**A look at density and volume per atom in crystals that contain silicon**

For 15 crystals that contain silicon, we calculated the density and volume per atom with LDA, using SIESTA, and gathered the results in the table. One property here is not a result of the calculations at all: the mean atomic mass follows from the formula alone.

| crystal | structure | mean atomic mass (u) | density (g/cm³) | volume per atom (Å³) |
|---|---|---|---|---|
| TiPt7Si5Ge3 | Pm | 110.7 | 12.0 | 15.27 |
| WSiGe | I4mm | 94.9 | 11.3 | 14.00 |
| CoPtMo2Si2 | R-3m | 83.7 | 9.0 | 15.49 |
| NbWSi2Ge2 | C2/m | 79.7 | 9.2 | 14.44 |
| HfWSi4 | C2/m | 79.1 | 9.2 | 14.33 |
| Ni2Pd5Si2Ge2 | P3m1 | 77.4 | 9.1 | 14.15 |
| SiSn | rock salt | 73.4 | 5.6 | 21.73 |
| Zr2TiWSi4 | Pm | 65.8 | 7.1 | 15.42 |
| SiGe5 | Imm2 | 65.2 | 4.9 | 22.16 |
| ZrSiSnC | P3m1 | 62.5 | 6.0 | 17.42 |
| NiRu2Si6 | Immm | 47.7 | 5.7 | 13.88 |
| NiSi | zinc blende | 43.4 | 4.5 | 16.12 |
| MnSi | zinc blende | 41.5 | 3.8 | 17.92 |
| Si7Sn | R3m | 39.4 | 3.0 | 21.51 |
| Zr2SiGeO8 | P-4m2 | 34.3 | 2.4 | 24.14 |

No crystal in the table exceeds the density of TiPt7Si5Ge3, at 12.0 g/cm³, and none falls below that of Zr2SiGeO8, at 2.4 g/cm³. Here density and mean atomic mass go hand in hand. Where the density is higher, the mean atomic mass is usually higher too. Compare HfWSi4 with CoPtMo2Si2. HfWSi4 has a higher density, 9.2 g/cm³ against 9.0 g/cm³, and still its mean atomic mass, at 79.1 u, is lower than that of CoPtMo2Si2, at 83.7 u. Likewise, ZrSiSnC has a higher density than SiSn (6.0 g/cm³ and 5.6 g/cm³ respectively), yet its mean atomic mass is lower: 62.5 u, compared with 73.4 u for SiSn. At first glance SiSn should be the denser crystal, since its atoms are heavier than those of ZrSiSnC. But each atom also has more space, 21.73 Å³ compared with 17.42 Å³. Because density is mean atomic mass over volume per atom, that larger volume is what puts SiSn behind. Averaged over the 4 crystals that contain tungsten, the density is 9.2 g/cm³. Averaged over all the others, it is 6.0 g/cm³. Measured volumes are usually slightly larger than those from LDA, so the densities from LDA are usually slightly too high. These calculations say nothing about whether each crystal can be made in practice. Some of them exist only on paper.